This memo covers 17 crystals of space group R3. Their band gaps come from r2SCAN calculations run in GPAW and are given in the table that follows. Keep in mind that the geometries come from an earlier relaxation with PBEsol. The mean atomic mass is listed for reference only. It is taken from the formula and was not calculated.

```
crystal,band gap (eV),mean atomic mass (u)
Li7VO6,2.1,13.97
Al3InO6,4.5,29.18
Li2MoSnO6,2.6,32.45
YAlGa2O6,4.0,35.13
Li2ZrWO6,3.6,38.49
LuAl2GaO6,4.7,39.47
YAlGaInO6,3.7,39.64
ScAlIn2O6,3.2,39.76
MgZnSn2O6,2.7,42.31
ScGaIn2O6,3.0,44.03
Y4AlGaN6,2.5,44.70
CaTiSb2S6,0.8,52.38
HfZn2SnO6,3.4,52.40
Ga7As3P4,1.8,59.77
Al2GaInSe6,0.8,71.23
Nb3V3GaGe,0.0,71.74
AlGa5Sb3As3,0.0,80.47
```

CaTiSb2S6 and HfZn2SnO6 are close in mean atomic mass, at 52.38 u and 52.40 u, while their band gap differs noticeably: 0.8 eV for CaTiSb2S6, 3.4 eV for HfZn2SnO6. Sorting by mean atomic mass and by band gap gives broadly opposite orders, since crystals with a higher mean atomic mass tend to have a smaller band gap. YAlGaInO6 and Li7VO6 go against this tendency. The mean atomic mass of YAlGaInO6 (39.64 u) is higher than that of Li7VO6 (13.97 u), yet its band gap (3.7 eV) is larger than the band gap of Li7VO6 (2.1 eV).